## Ionisation energy, surface energy, electron affinity and minimum direct gap for a set of films with (100) faces

The table below lists the ionisation energy, surface energy, electron affinity and minimum direct gap of 12 films with (100) faces, all calculated with PBE in SIESTA.

| crystal | crystal structure | film | ionisation energy (eV) | surface energy (J/m²) | electron affinity (eV) | minimum direct gap (eV) |
|---|---|---|---|---|---|---|
| SrHfO3(100) | I4/mcm | 8.7 Å | 5.5 | 1.3 | 1.865 | 3.71 |
| Y2ScInN4(100) | I-4m2 | 4.8 Å | 3.2 | 0.9 | 2.081 | 1.13 |
| MgSiN2(100) | Pna2_1 | 10.6 Å | 4.6 | 2.0 | 2.450 | 2.24 |
| AlB2N3(100) | I-4m2 | 6.8 Å | 5.4 | 2.3 | 3.893 | 1.54 |
| AlGa2SbAs2(100) | Imm2 | 8.4 Å | 4.7 | 0.6 | 3.896 | 0.81 |
| GeSe2(100) | Fdd2 | 12.7 Å | 5.2 | 0.3 | 4.065 | 1.15 |
| ZrTiO4(100) | Pmma | 7.8 Å | 6.5 | 0.7 | 4.140 | 2.84 |
| Cd4HgS5(100) | I-4m2 | 8.4 Å | 5.8 | 0.4 | 4.241 | 1.58 |
| AlGaO3(100) | C2/m | 5.9 Å | 7.3 | 0.5 | 4.363 | 2.91 |
| InTe(100) | I4/mcm | 12.9 Å | 4.8 | 0.2 | 4.398 | 0.46 |
| GeO2(100) | P4_12_12 | 5.0 Å | 8.2 | 0.5 | 4.977 | 3.23 |
| HfSnO4(100) | Cmmm | 10.3 Å | 7.2 | 1.0 | 6.251 | 0.96 |

The electron affinity is largest for HfSnO4(100), at 6.251 eV, and smallest for SrHfO3(100), at 1.865 eV. There is a general tendency for the ionisation energy to be higher where the electron affinity is larger, with some exceptions. This does not hold for AlGa2SbAs2(100) and SrHfO3(100): the electron affinity of AlGa2SbAs2(100) is larger (3.896 eV compared with 1.865 eV), but its ionisation energy is lower, 4.7 eV against 5.5 eV.